### Calculated bulk modulus and formation energy for crystals that contain antimony

For 7 crystals that contain antimony, the bulk modulus and formation energy were computed at the PBE level with VASP 6.6.1. The values are given in the table.

```
crystal     structure  bulk modulus (GPa)  formation energy (eV/atom)
BiSb              R3m                  32                      -0.009
In4BiSb3        P-4m2                  35                      -0.081
In3SbAs2         P3m1                  44                      -0.181
Ca6BiSbN2       Fm-3m                  56                      -1.063
Al3SbAs2         P3m1                  60                      -0.345
Al4SbP3          Amm2                  71                      -0.446
Zr2Rh2BiSb        R3m                 130                      -0.855
```

The data showed a general tendency for the formation energy to be lower where the bulk modulus was higher. One deviation concerned Al4SbP3 and Ca6BiSbN2. Although Al4SbP3 had the higher bulk modulus, with 71 GPa against 56 GPa, its formation energy (-0.446 eV/atom) was higher than that of Ca6BiSbN2 (-1.063 eV/atom).